**A comparison of effective hole masses across crystals that contain strontium**

Using WC in SIESTA, I worked out the effective hole masses for 13 crystals that contain strontium, and these calculated values make up the table below. The mean atomic mass was not calculated but simply worked out from each formula.

| crystal | structure | hole mass (mₑ) | mean atomic mass (u) |
|---|---|---|---|
| BaSrPb2O6 | Imm2 | 2.159 | 74 |
| Sr2Br2O | Cmmm | 1.317 | 70 |
| Sr3PbO4 | Pm-3m | 0.165 | 67 |
| SrS | rock salt | 0.493 | 60 |
| BaSrHfTiO6 | Pmmm | 1.233 | 55 |
| SrO | rock salt | 0.803 | 52 |
| SrS2 | I4/mmm | 0.782 | 51 |
| Sr2ScTaO6 | Pmm2 | 1.465 | 50 |
| BaSrTiSnO6 | Pmmm | 1.116 | 49 |
| SrTi2PbO6 | P4mm | 1.488 | 49 |
| SrZnO2 | Cmcm | 1.011 | 46 |
| SrO2 | I4/mmm | 2.392 | 40 |
| Sr3ZrTi2O9 | P-3m1 | 1.155 | 40 |

Knowing the effective hole mass of a crystal in this table does not say much about its mean atomic mass. Looking at the effective hole mass, the two ends of the range are SrO2 at 2.392 mₑ and Sr3PbO4 at 0.165 mₑ.